# A computational survey of elastic constant C12 and Debye temperature in crystals that contain aluminium

We report the elastic constant C12 and Debye temperature of 10 crystals that contain aluminium, calculated at the SevenNet-l3i5+D3(BJ) level with SevenNet 0.13.0.

| crystal | structure | C12 (GPa) | elastic Debye temperature (K) |
|---|---|---|---|
| La5AlO9 | R3 | 98.7 | 236 |
| AlAs | zinc blende | 60.7 | 333 |
| Al4As3P | P3m1 | 63.7 | 364 |
| GaAlP2 | P3m1 | 62.6 | 431 |
| AlCuNCl | P3m1 | 107.1 | 464 |
| AlGa2InO6 | P-3m1 | 193.2 | 520 |
| LaScAl2O6 | P-3m1 | 114.8 | 541 |
| AlInO3 | R3c | 151.5 | 607 |
| LuScAl2O6 | P-3m1 | 142.2 | 611 |
| Al5GaN6 | P31m | 142.4 | 822 |

Across the table, the elastic constant C12 spans from 60.7 GPa in AlAs up to 193.2 GPa in AlGa2InO6. A higher Debye temperature is, for the most part, accompanied by a higher elastic constant C12. One exception is LuScAl2O6 relative to AlGa2InO6. The Debye temperature is 611 K for LuScAl2O6 and 520 K for AlGa2InO6, but the elastic constant C12 of LuScAl2O6, 142.2 GPa, is lower than the 193.2 GPa of AlGa2InO6. The mean elastic constant C12 is 140.1 GPa for the 5 crystals that contain oxygen and 87.3 GPa for all others.